**Table of work function and mean nearest-neighbour distance for films with (001) faces**

We ran PBEsol calculations in Quantum ESPRESSO for 17 films with (001) faces. The table shows the resulting work function and mean nearest-neighbour distance.

\begin{tabular}{lrrrr}
\hline
crystal & crystal structure & film & work function (eV) & mean nearest-neighbour distance (Å) \\
\hline
RhO2(001) & rutile & 4.6 Å & 5.348 & 1.8852 \\
ZnBeHg2(001) & P2\_1 & 12.6 Å & 4.464 & 2.3897 \\
HfTi2V2N5(001) & Immm & 7.5 Å & 3.226 & 1.9920 \\
NiPdSi2(001) & P2\_1/m & 11.7 Å & 4.607 & 2.3056 \\
VNi2(001) & – & 8 Å, Ni at the surface & 5.015 & 2.4549 \\
Zr2HfN3(001) & I4/mmm & 20.4 Å & 2.174 & 2.2315 \\
Zr3CN2(001) & I4/mmm & 6.9 Å & 2.423 & 2.2430 \\
W2Mo5(001) & C2/m & 10.3 Å & 4.040 & 2.6086 \\
InAu(001) & – & 9 Å, Au at the surface & 4.653 & 2.7745 \\
MoGeAs(001) & – & 8 Å, As at the surface & 4.812 & 2.6832 \\
Mo(001) & bcc & 7.8 Å & 4.071 & 2.6347 \\
Nb3Au2(001) & I4/mmm & 15.1 Å & 4.890 & 2.8174 \\
Pb(001) & fcc & 14.8 Å & 3.872 & 3.3811 \\
Ta2W4Mo3(001) & – & 14 Å, Ta at the surface & 4.182 & 2.7020 \\
AlPt(001) & P2\_13 & 4.9 Å & 4.792 & 2.5035 \\
Nb3Hg2(001) & – & 8 Å, Hg at the surface & 4.651 & 2.8589 \\
FeCoP(001) & Pnma & 9.7 Å & 4.630 & 2.1672 \\
\hline
\end{tabular}

Of all entries, RhO2(001) has the largest work function, 5.348 eV. Zr2HfN3(001) has the smallest one, 2.174 eV. Sorting by work function does not bring any clear order into the mean nearest-neighbour distance. The 3 crystals that contain nitrogen have a mean work function of 2.608 eV. The others average 4.573 eV.